Density of states near the Fermi level and mean nearest-neighbour distance in crystals that contain silicon, calculated values

Listed below are 7 crystals that contain silicon with their density of states near the Fermi level and mean nearest-neighbour distance, all calculated in VASP with r2SCAN.

| crystal | structure | DOS within 0.2 eV of the Fermi level (states/eV per atom) | mean nearest-neighbour distance (Å) |
|---|---|---|---|
| TiSiGe | C2/c | 0.34 | 2.57 |
| NiIr3Si3Ge | Pm | 0.24 | 2.40 |
| HfTaSiC | R3m | 0.62 | 2.34 |
| HfTiSiC | R3m | 0.39 | 2.32 |
| SiGe3Pb2 | P3m1 | 0.12 | 2.59 |
| HfCo2NiSi4 | Pm | 0.53 | 2.34 |
| SrAl2Si2 | P-3m1 | 0.09 | 2.66 |

The largest mean nearest-neighbour distance is found for SrAl2Si2 and the smallest for HfTiSiC, with 2.66 Å and 2.32 Å. Crystals with a higher density of states near the Fermi level tend to have a smaller mean nearest-neighbour distance, though not in every case. HfTaSiC runs against this: its density of states near the Fermi level is higher than that of HfTiSiC (0.62 states/eV per atom against 0.39 states/eV per atom), yet its mean nearest-neighbour distance is larger (2.34 Å against 2.32 Å).